Computed data for crystals that contain magnesium: effective hole mass, mean nearest-neighbour distance and effective electron mass

The table lists the calculated effective hole mass, mean nearest-neighbour distance and effective electron mass of 8 crystals that contain magnesium, obtained with PBEsol in VASP 6.6.1.

```
crystal     structure  hole mass (mₑ)  mean nearest-neighbour distance (Å)  electron mass (mₑ)
MgZnSiSnO6         R3            2.87                                 1.87               0.300
Mg2TiSnO6      P4/mmm            1.31                                 2.06               0.291
Mg2ZnO3          P3m1            0.99                                 1.97               0.288
CaMg2N2         P-3m1            0.46                                 2.21               0.217
Mg6TeSe4S        P3m1            0.48                                 2.56               0.198
MgZn4O5          P3m1            0.65                                 1.97               0.194
MgZn4S5           R3m            0.46                                 2.33               0.181
Mg2Cd3Te5         R3m            0.25                                 2.80               0.096
```

The effective electron mass is largest for MgZnSiSnO6 (0.300 mₑ) and smallest for Mg2Cd3Te5 (0.096 mₑ). Crystals with a larger effective electron mass tend to have a larger effective hole mass. CaMg2N2 runs against this tendency: its effective electron mass is larger than that of MgZn4O5 (0.217 mₑ vs. 0.194 mₑ), but its effective hole mass is smaller (0.46 mₑ vs. 0.65 mₑ). For the 4 crystals that contain oxygen, the mean effective electron mass is 0.268 mₑ, compared with 0.173 mₑ for the rest. The calculations leave open whether all of these crystals can be made, and some of them exist only on paper.